Using PBE in CP2K 2026.2, we obtained the minimum direct gap, mean nearest-neighbour distance and in-plane Young's modulus of 8 sheets that contain bromine. The table shows them.

```
crystal    minimum direct gap (eV)  mean nearest-neighbour distance (Å)  in-plane Young's modulus (N/m)
CdBr2                          3.3                                 2.84                              23
Hf2IBrN2                       2.3                                 2.41                             143
PbIBr                          3.0                                 3.15                              14
GeIBr                          2.8                                 2.91                              23
SnIBr                          2.6                                 3.11                              15
SrIBr                          4.5                                 3.18                              15
Hf2BrN2Cl                      2.5                                 2.35                             133
Hf2BrN2F                       2.5                                 2.29                              81
```

For in-plane Young's modulus, Hf2IBrN2 stands at the top with 143 N/m. PbIBr stands at the bottom with 14 N/m. The in-plane Young's modulus largely runs against the mean nearest-neighbour distance. Crystals with a larger mean nearest-neighbour distance mostly show a lower in-plane Young's modulus. An exception is Hf2IBrN2. Its mean nearest-neighbour distance of 2.41 Å is larger than the 2.29 Å of Hf2BrN2F. Its in-plane Young's modulus of 143 N/m is higher than the 81 N/m of Hf2BrN2F. The 3 crystals that contain hafnium have a mean in-plane Young's modulus of 119 N/m. The others have a mean of 18 N/m.